Below are 19 crystals that contain arsenic. Their volume per atom and density come from calculations with PBEsol in VASP 6.6.1. The column with the mean atomic mass needs no calculation. The formula is enough to find it.

```
crystal             mean atomic mass (u)  volume per atom (Å³)  density (g/cm³)
Ga3In2AsN6 (P3m1)                     50                  13.2              6.2
GaB5As6 (Pmm2)                        48                  14.9              5.3
MoAs (I4_1md)                         85                  15.9              8.9
AlIn6As2N5 (R3m)                      67                  17.7              6.3
ZrTiAs2 (P3m1)                        72                  18.4              6.5
Al2Ga2As3N (P-4m2)                    54                  18.8              4.8
CaLaPd4As4 (C2/m)                     90                  18.8              8.0
CrFeOs2Sb6As2 (Cm)                   114                  19.7              9.6
Ga3BAs4 (P-43m)                       65                  20.2              5.4
AlGa2BAs4 (P3m1)                      60                  20.4              4.8
Al4BAs5 (Imm2)                        49                  20.9              3.9
Ga2AsP (P-4m2)                        61                  21.3              4.8
GaIn2As2N (Imm2)                      77                  21.4              6.0
Mg6AsP3 (R-3m)                        31                  21.9              2.4
TbCdAs (P-6m2)                       115                  22.5              8.5
Mg4As2Se (P4/mmm)                     47                  22.6              3.4
InAs (P4/mmm)                         95                  23.1              6.8
Al10Sb5As4P (P1)                      60                  25.6              3.9
In5Sb3As2 (Imm2)                     109                  31.9              5.7
```

There is a trend in the table. Crystals with a higher mean atomic mass tend to have a higher density. Al10Sb5As4P does not fit the trend when compared with GaB5As6. It has the higher mean atomic mass of the two (60 u and 48 u). However, its density is lower (3.9 g/cm³ and 5.3 g/cm³). Al10Sb5As4P has heavier atoms than GaB5As6, but it is less dense. The reason is that its atoms take up more room. The volume per atom is 25.6 Å³ for Al10Sb5As4P and 14.9 Å³ for GaB5As6. Ga2AsP and Ga3In2AsN6 do not follow the trend either. The density of Ga2AsP (4.8 g/cm³) is lower than the density of Ga3In2AsN6 (6.2 g/cm³). This is even though the mean atomic mass of Ga2AsP (61 u) is higher than that of Ga3In2AsN6 (50 u). Heavier atoms do not make Ga2AsP denser than Ga3In2AsN6. Its atoms take up more room, with 21.3 Å³ per atom against 13.2 Å³. So its density is lower. The highest density belongs to CrFeOs2Sb6As2, with 9.6 g/cm³. The lowest density belongs to Mg6AsP3, with 2.4 g/cm³.